Point defects in crystals that contain oxygen compared by change in volume per atom, gap between filled and empty levels and maximum atomic spin moment

Below are change in volume per atom, gap between filled and empty levels and maximum atomic spin moment of 12 point defects in crystals that contain oxygen, calculated with HSE06 using the unnamed code.

| crystal | crystal structure | defect | change in volume (%) | gap between filled and empty levels (eV) | max. spin moment of an atom (μB) |
|---|---|---|---|---|---|
| BaNi2As2O8 | R-3 | P-doped, cell of 52 atoms | −0.96 | 4.80 | 1.8 |
| Ga2O3 | C2/m | Fe-doped, cell of 40 atoms | 0.43 | 4.10 | 4.2 |
| ScVO4 | I4_1/a | In-doped, cell of 24 atoms | 6.53 | 2.35 | 0.7 |
| Ta2O5 | C2/c | Ge-doped, cell of 28 atoms | −1.44 | 2.22 | 0.8 |
| HfO2 | P4_2/nmc | 25% Co | −1.67 | 2.12 | 3.3 |
| ZrSiO4 | I4_1/amd | As-doped, cell of 48 atoms | 3.56 | 2.11 | 0.3 |
| ZrO2 | Pca2_1 | Ca-doped, cell of 24 atoms | 3.41 | 1.70 | 0.6 |
| SnO2 | rutile | 6.25% P | 6.16 | 1.45 | 0.5 |
| LaGaS2O | Pbcm | As-doped, cell of 40 atoms | 4.49 | 1.12 | 0.3 |
| LiNbO3 | R3c | 25% Si | 0.12 | 0.89 | 1.1 |
| SiO2 | I-42d | 6.25% Li | 2.54 | 0.31 | 0.6 |
| BiSeO | I4/mmm | As-doped, cell of 30 atoms | 0.10 | 0.00 | 0.2 |

P-doped BaNi2As2O8 tops the table in gap between filled and empty levels with 4.80 eV, while As-doped BiSeO sits at the bottom with 0.00 eV. A larger maximum atomic spin moment usually goes with a larger gap between filled and empty levels. One exception is LiNbO3 with 25% Si. Its maximum atomic spin moment is larger than that of As-doped ZrSiO4 (1.1 μB vs 0.3 μB), but its gap between filled and empty levels is smaller (0.89 eV vs 2.11 eV).